Using VASP with r2SCAN, we computed the density of states near the Fermi level, maximum atomic spin moment and Fermi velocity of 12 crystals that contain nickel, and the table reports the results. The calculations start from structures that had been relaxed with PBE.

```
crystal  structure  DOS within 0.2 eV of the Fermi level (states/eV per atom)  max. spin moment of an atom (μB)  mean Fermi velocity (×10⁵ m/s)
Fe2NiPt       Cmmm                                                        0.6                              3.08                            4.67
Fe2Ni       I4/mmm                                                        0.7                              2.85                            4.22
FeNi2Mo     P4/mmm                                                        0.7                              3.01                            3.95
FeCo2Ni       P4mm                                                        0.7                              2.90                            3.81
FeCoNi2       P4mm                                                        0.7                              2.91                            3.67
FeNi          R-3m                                                        0.9                              2.85                            3.63
Ni3Pd        Fm-3m                                                        1.0                              0.79                            3.50
NiCu2Pt       Pmm2                                                        0.8                              0.66                            3.38
Ni3Pt        Fm-3m                                                        1.1                              0.77                            3.26
CoNiRu        P3m1                                                        1.1                              1.96                            3.23
MnNi2Au       Pmm2                                                        0.7                              3.88                            3.22
NiPd         P-3m1                                                        1.6                              0.90                            2.36
```

In general, the density of states near the Fermi level is lower where the maximum atomic spin moment is larger, with some exceptions. An example that departs from the trend is CoNiRu. Its maximum atomic spin moment of 1.96 μB lies above the 0.66 μB of NiCu2Pt, yet its density of states near the Fermi level is higher: 1.1 states/eV per atom against 0.8 states/eV per atom. Averaged over the 6 crystals that contain iron, the maximum atomic spin moment is 2.93 μB. For the remaining crystals, the average is 1.49 μB.